# Density of states near the Fermi level, formation energy and net spin moment per atom in a set of crystals of two elements

Using VASP with PBE, the density of states near the Fermi level, formation energy and net spin moment per atom of 9 crystals of two elements were calculated, and they are listed in the following table.

| crystal | structure | DOS within 0.2 eV of the Fermi level (states/eV per atom) | formation energy (eV/atom) | net moment per atom (μB) |
|---|---|---|---|---|
| Ag3Mo | Fm-3m | 1.24 | 0.6765 | 0.211 |
| FeAg3 | Fm-3m | 0.80 | 0.3360 | 0.749 |
| CoAg3 | R-3m | 0.71 | 0.2464 | 0.433 |
| FeCo | WC type | 1.51 | 0.1115 | 2.040 |
| CoPd | Fd-3m | 1.14 | 0.1018 | 1.062 |
| Ni3Pd2 | I4/mmm | 1.57 | 0.0293 | 0.510 |
| Fe4Ni | Fmmm | 1.03 | 0.0076 | 2.070 |
| FeNi3 | Pmmm | 1.04 | -0.0516 | 1.135 |
| ErBi | rock salt | 3.81 | -0.7546 | 1.317 |

Among these crystals, the formation energy is highest for Ag3Mo (0.6765 eV/atom) and lowest for ErBi (-0.7546 eV/atom). Crystals with a higher formation energy mostly have a smaller net spin moment per atom. FeCo goes against this tendency: its formation energy is higher than that of Ni3Pd2 (0.1115 eV/atom against 0.0293 eV/atom), yet its net spin moment per atom is larger (2.040 μB against 0.510 μB). For the 3 crystals that contain silver, the mean formation energy comes to 0.4196 eV/atom. The remaining crystals have a mean of -0.0927 eV/atom.